Using PBEsol as implemented in VASP, the effective electron mass, linear thermal expansion coefficient at 300 K, Grüneisen parameter and refractive index were calculated for 11 crystals that contain gallium. The results are shown below.

```
crystal     structure  electron mass (mₑ)  linear thermal expansion at 300 K (×10⁻⁶/K)  Grüneisen parameter at 300 K  long-wavelength refractive index
Ga2O3            C2/m               0.230                                         5.07                           0.9                              2.03
NbGaO4           P2/c               1.050                                         5.21                           1.1                              2.34
Al3GaO6            R3               0.376                                         5.95                           1.3                              1.88
AlGa2Cu3O6       C2/m               0.528                                         6.52                           1.1                              2.41
Ga2CdS4           I-4               0.211                                         7.85                           0.6                              2.47
GaAlN2          P-4m2               0.253                                         3.42                           0.8                              2.28
AlGaHgS4          I-4               0.207                                         8.24                           0.6                              2.55
GaAlN2           R-3m               0.322                                         8.81                           1.9                              2.51
Al2GaCu3O6       C2/m               0.599                                         6.42                           1.1                              2.39
Ga2O3            R-3c               0.225                                         7.00                           1.4                              2.09
GaInO3       P6_3/mmc               0.189                                         5.81                           1.2                              2.13
```

The highest refractive index in the table is that of AlGaHgS4, at 2.55. At the other end stands Al3GaO6, with 1.88. On the whole, a larger linear thermal expansion coefficient at 300 K goes with a higher refractive index in this table. A case that runs against it is Al3GaO6, whose linear thermal expansion coefficient at 300 K of 5.95 ×10⁻⁶/K exceeds the 3.42 ×10⁻⁶/K of GaAlN2 (P-4m2), while its refractive index of 1.88 is lower than the value for GaAlN2 (P-4m2), 2.28. Of the crystals in the table, 7 contain oxygen. Their mean refractive index is 2.18, compared with 2.45 for all the others.